### Films with (10-10) faces that contain nitrogen: surface energy and mean nearest-neighbour distance

This screening covers 14 films with (10-10) faces that contain nitrogen. For each crystal, the surface energy and mean nearest-neighbour distance were computed at the PET-MAD-S 1.6 level using UPET 0.3.1.

<table>
<tr><th>crystal</th><th>crystal structure</th><th>film</th><th>surface energy (J/m²)</th><th>mean nearest-neighbour distance (Å)</th></tr>
<tr><td>ZnGeN2(10-10)</td><td>R-3m</td><td>5.1 Å</td><td>1.38</td><td>1.900</td></tr>
<tr><td>ZrCdN2(10-10)</td><td>R-3m</td><td>3.8 Å</td><td>1.62</td><td>2.151</td></tr>
<tr><td>ZrAlN2(10-10)</td><td>P-3m1</td><td>10.4 Å</td><td>1.86</td><td>2.052</td></tr>
<tr><td>TiMoN2(10-10)</td><td>P-3m1</td><td>9.8 Å</td><td>1.92</td><td>2.086</td></tr>
<tr><td>Sc2GaN3(10-10)</td><td>P-3m1</td><td>5.4 Å</td><td>2.25</td><td>1.953</td></tr>
<tr><td>ZrVN2(10-10)</td><td>R-3m</td><td>4.5 Å</td><td>2.36</td><td>1.955</td></tr>
<tr><td>Zr2HfN3(10-10)</td><td>P-3m1</td><td>8.3 Å</td><td>2.57</td><td>2.162</td></tr>
<tr><td>Zr2CN(10-10)</td><td>R-3m</td><td>3.8 Å</td><td>2.79</td><td>2.151</td></tr>
<tr><td>Hf2CN(10-10)</td><td>P-3m1</td><td>5.5 Å</td><td>2.80</td><td>2.204</td></tr>
<tr><td>ZrHf5N6(10-10)</td><td>P-62m</td><td>4.7 Å</td><td>2.82</td><td>2.110</td></tr>
<tr><td>ZrTi2N3(10-10)</td><td>P-3m1</td><td>5.3 Å</td><td>2.90</td><td>1.960</td></tr>
<tr><td>HfTi2N3(10-10)</td><td>P-3m1</td><td>5.3 Å</td><td>2.92</td><td>1.964</td></tr>
<tr><td>Ta2WN3(10-10)</td><td>P-62m</td><td>13.4 Å</td><td>2.97</td><td>2.021</td></tr>
<tr><td>YSc2N3(10-10)</td><td>P-3m1</td><td>8.5 Å</td><td>3.13</td><td>2.099</td></tr>
</table>

Of all crystals listed, Hf2CN(10-10) has the largest mean nearest-neighbour distance (2.204 Å). ZnGeN2(10-10) has the smallest mean nearest-neighbour distance (1.900 Å). Knowing the mean nearest-neighbour distance of a crystal in this table does not help predict its surface energy.